Below you will find 19 sheets that contain tin. Their mean nearest-neighbour distance and band gap were calculated with PBE+D3(BJ), and GPAW was the program used.

| crystal | form | mean nearest-neighbour distance (Å) | band gap (eV) |
|---|---|---|---|
| SnBiSbTe4 | single layer | 3.0610 | 0.69 |
| SnPbI6 | 2 layers | 2.9445 | 0.72 |
| SnBiSbSe4 | single layer | 2.8797 | 0.54 |
| Mo3SnTe8 | single layer | 2.7712 | 0.00 |
| SnSe2 | 4 layers | 2.7261 | 0.58 |
| ZrSn3Se8 | single layer | 2.7118 | 0.24 |
| ZnSnTe2 | single layer | 2.7079 | 1.00 |
| Sn2TeSeS2 | 2 layers | 2.6605 | 0.00 |
| SnSeS | turned 180°, Se over S | 2.6364 | 0.57 |
| HfSn2Se2S4 | 2 layers | 2.5937 | 0.51 |
| ZnSnSe2 | single layer | 2.5627 | 1.30 |
| CdSnS2 | 3 layers | 2.5435 | 0.00 |
| VSn2Se3S3 | single layer | 2.5211 | 0.00 |
| TiSnS4 | 2 layers | 2.4650 | 0.00 |
| ZrTi2SnS8 | 2 layers | 2.4518 | 0.27 |
| Pt2SnS6 | 2 layers | 2.4160 | 1.46 |
| VSnS4 | 2 layers | 2.3965 | 0.00 |
| BaSnF4 | single layer | 2.3445 | 4.15 |
| MgSn3O4 | single layer | 2.1041 | 2.63 |

Looking down the column, SnBiSbTe4 has the largest mean nearest-neighbour distance in the table (3.0610 Å), while MgSn3O4 has the smallest (2.1041 Å). Within this table, knowing the band gap of a crystal does not help to predict its mean nearest-neighbour distance in any clear way.